Effective hole mass, volume per atom and minimum direct gap for crystals of space group R3m

The table lists 11 crystals of space group R3m with their effective hole mass, volume per atom and minimum direct gap, calculated with PBEsol in VASP.

```
crystal      hole mass (mₑ)  volume per atom (Å³)  minimum direct gap (eV)
Y2Sc3In2N7            0.423                 12.46                    1.343
GeSnN2                0.861                 16.47                    1.443
Zn3Cd2S5              0.405                 21.37                    1.352
Ga4InAs3P2            0.101                 22.68                    0.538
Zn3CdSe3S             0.243                 22.93                    1.092
Zn2Cd3Se2S3           0.246                 23.81                    1.042
MgZn3CdSe5            0.314                 24.27                    0.915
MgCd3SeS3             0.367                 25.03                    1.350
Al7Sb4P3              0.263                 25.30                    0.353
Zn5Te4Se              0.187                 26.83                    0.678
Sn2AsP                0.391                 31.36                    0.940
```

Minimum direct gap: maximum for GeSnN2 (1.443 eV), minimum for Al7Sb4P3 (0.353 eV). Where the minimum direct gap is larger, the effective hole mass is mostly larger too.

An exception is Zn3CdSe3S: its minimum direct gap is larger than that of MgZn3CdSe5 (1.092 eV against 0.915 eV), yet its effective hole mass is smaller (0.243 mₑ against 0.314 mₑ). An exception is also observed between Zn5Te4Se and Al7Sb4P3. With minimum direct gap values of 0.678 eV and 0.353 eV, the larger minimum direct gap belongs to Zn5Te4Se. However, the effective hole mass of Zn5Te4Se (0.187 mₑ) is smaller than that of Al7Sb4P3 (0.263 mₑ).